**Calculated density of states near the Fermi level and work function of films with (11-20) faces**

The table below lists the density of states near the Fermi level and work function of 8 films with (11-20) faces, all calculated with LDA in CP2K. All calculations start from crystal structures that were first relaxed with PBEsol.

```
crystal	crystal structure	film	DOS within 0.2 eV of the Fermi level (states/eV per atom)	work function (eV)
SnC(11-20)	P3m1	7.1 Å	0.2	4.521
Si3C(11-20)	R3m	9.9 Å	0.3	4.817
CoNiSi4(11-20)	R-3m	7.5 Å	0.4	5.152
MoB2(11-20)	R-3m	6.0 Å	0.4	5.234
VSiC2(11-20)	P3m1	6.2 Å	0.5	4.635
Zr2CS(11-20)	P6_3/mmc	8.5 Å	0.5	3.568
Zr2InC(11-20)	P6_3/mmc	6.7 Å	0.8	3.501
NiCu(11-20)	R-3m	6.2 Å	1.2	4.837
```

At one end of the range stands NiCu(11-20), with a density of states near the Fermi level of 1.2 states/eV per atom, and at the other SnC(11-20), with 0.2 states/eV per atom. There is no evident connection here between the work function and the density of states near the Fermi level.